Table of volume per atom, elastic constant C33 and maximum zone-centre phonon frequency without LO shift for crystals of space group I4mm

For 10 crystals of space group I4mm the calculated volume per atom, elastic constant C33 and maximum zone-centre phonon frequency without LO shift are given below. The calculations used SevenNet-l3i5 and were run in SevenNet 0.13.0.

```
crystal    volume per atom (Å³)  C33 (GPa)  max. phonon at Γ, no LO shift (cm⁻¹)
SnPbTeO2                   20.0         43                                 461.2
BaCuSnSe4                  27.8         48                                 222.3
AlAgPtRu2                  15.1        164                                 332.4
BaSrIrO4                   15.1        196                                 582.8
MnCoNi                     11.0        215                                 293.8
CuAg2Mo2                   15.4        217                                 266.9
CoNiRu                     11.7        297                                 346.5
TaNb2CN2                   11.2        422                                 570.4
HfTa3NbC5                  11.6        624                                 625.8
TaNbVC3                    10.7        698                                 762.0
```

- BaCuSnSe4 has the largest volume per atom here, at 27.8 Å³, and TaNbVC3 the smallest, at 10.7 Å³.
- Crystals with a larger volume per atom tend to have a lower elastic constant C33, though not in every case.
- For CoNiRu and MnCoNi the order is different: CoNiRu has the larger volume per atom (11.7 Å³ versus 11.0 Å³), while its elastic constant C33 (297 GPa) is higher than that of MnCoNi (215 GPa).
- For the 3 entries that contain niobium, the mean volume per atom is 11.2 Å³. The remaining entries give 16.6 Å³.